The table below lists the maximum atomic spin moment, distance to the site's neighbours and change in volume per atom of 7 point defects in crystals that contain germanium, calculated with PBE in VASP.

\begin{tabular}{lrrrrr}
\hline
crystal & crystal structure & defect & max. spin moment of an atom (μB) & mean distance to neighbours (Å) & change in volume (\%) \\
\hline
Si2GeO6 & C2 & 25\% Al & 0.21 & 1.75 & 6.149 \\
Hf2SiGeO8 & I-4 & 12.5\% N & 0.52 & 1.83 & 1.695 \\
ZnGeO3 & R-3 & 12.5\% Ga & 0.07 & 2.01 & 0.173 \\
SiGeN2O & Cm & 25\% Bi & 0.25 & 2.19 & 3.637 \\
ZnGeN2 & R3m & Ag-doped, cell of 28 atoms & 0.16 & 2.19 & 1.726 \\
Ru4Si3Ge & R3 & 25\% Mn & 1.17 & 2.69 & -2.854 \\
VGe3 & Pm-3n & 16.7\% Si & 1.47 & 2.94 & -3.089 \\
\hline
\end{tabular}

Crystals with a larger distance to the site's neighbours mostly have a smaller change in volume per atom. Not every pair follows the pattern. For SiGeN2O with 25% Bi and Hf2SiGeO8 with 12.5% N, the distances to the site's neighbours are 2.19 Å and 1.83 Å, so SiGeN2O with 25% Bi has the larger distance to the site's neighbours, yet the changes in volume per atom are 3.637 % and 1.695 %, and the change in volume per atom of SiGeN2O with 25% Bi is the larger one.

Averaged over the 4 crystals that contain oxygen, the change in volume per atom is 2.913 %, compared with -1.406 % for the rest. The change in volume per atom is largest for Si2GeO6 with 25% Al and smallest for VGe3 with 16.7% Si, with values of 6.149 % and -3.089 %.